For 18 crystals that contain oxygen, the minimum direct gaps were calculated with r2SCAN+rVV10 in VASP, and the results are collected below. The geometries were taken from an earlier relaxation with HSE06, a method different from the one used here. Unlike the other columns, the mean atomic mass is not calculated but taken from the chemical formula.

| crystal | structure | mean atomic mass (u) | minimum direct gap (eV) |
|---|---|---|---|
| LaInAu2O4 | C2/m | 89.0 | 1.77 |
| LaGaAu2O4 | C2/m | 83.3 | 1.42 |
| SrPbO2 | P-3m1 | 81.7 | 1.18 |
| LaScAu2O4 | C2/m | 80.2 | 2.68 |
| LaAlAu2O4 | C2/m | 78.0 | 1.88 |
| ScTaPb2O6 | Fm-3m | 73.6 | 3.01 |
| ScTaPb2O6 | P2_1/c | 73.6 | 3.01 |
| Sr3PbO4 | Pm-3m | 66.8 | 1.82 |
| BaSrO2 | P-3m1 | 64.2 | 3.19 |
| Ta2O5 | Cmmm | 63.1 | 3.33 |
| BaSr3O4 | Pm-3m | 58.0 | 2.84 |
| WO3 | P6/mmm | 58.0 | 1.63 |
| Ta3NbO10 | Cm | 56.8 | 2.39 |
| BaMoO4 | I4_1/a | 49.5 | 4.60 |
| Sr3CaO4 | Pm-3m | 45.9 | 3.74 |
| SrCaO2 | P-3m1 | 39.9 | 3.76 |
| SrTiO3 | I4/mcm | 36.7 | 2.27 |
| Li2O | Pnma | 10.0 | 6.55 |

The minimum direct gap and the mean atomic mass largely run against each other: a larger minimum direct gap usually comes with a lower mean atomic mass. Not every pair fits, however. Compared with SrTiO3, Ta2O5 has the larger minimum direct gap, 3.33 eV against 2.27 eV, and still its mean atomic mass of 63.1 u is higher than the 36.7 u of SrTiO3. Going down the group in the series LaAlAu2O4 1.88 eV, LaGaAu2O4 1.42 eV, LaInAu2O4 1.77 eV, the minimum direct gap does not change in one direction.